Computed volume per atom and band gap in crystals that contain strontium

The following table gives the volume per atom and band gap of 6 crystals that contain strontium. Every value in it was calculated with r2SCAN in VASP 6.6.1.

| crystal | volume per atom (Å³) | band gap (eV) |
|---|---|---|
| BaSrHfPbO6 (F-43m) | 14.765 | 2.993 |
| Sr2VInO6 (Fm-3m) | 12.673 | 1.966 |
| SrV2O6 (Fm-3m) | 11.622 | 0.188 |
| Sr7Mg (P-6m2) | 51.440 | 0.000 |
| SrHfSb2 (R-3m) | 30.076 | 0.000 |
| Sr2BiSb2P (Imma) | 32.835 | 0.000 |

As a rough rule, the larger the volume per atom, the smaller the band gap, with some exceptions. I would point to BaSrHfPbO6 and SrV2O6 as a case that goes against this. Although BaSrHfPbO6 has the larger volume per atom (14.765 Å³, compared with 11.622 Å³), its band gap (2.993 eV) is larger than that of SrV2O6 (0.188 eV). Among the 3 crystals that contain oxygen, the band gap averages 1.716 eV. Among the others it averages 0.000 eV.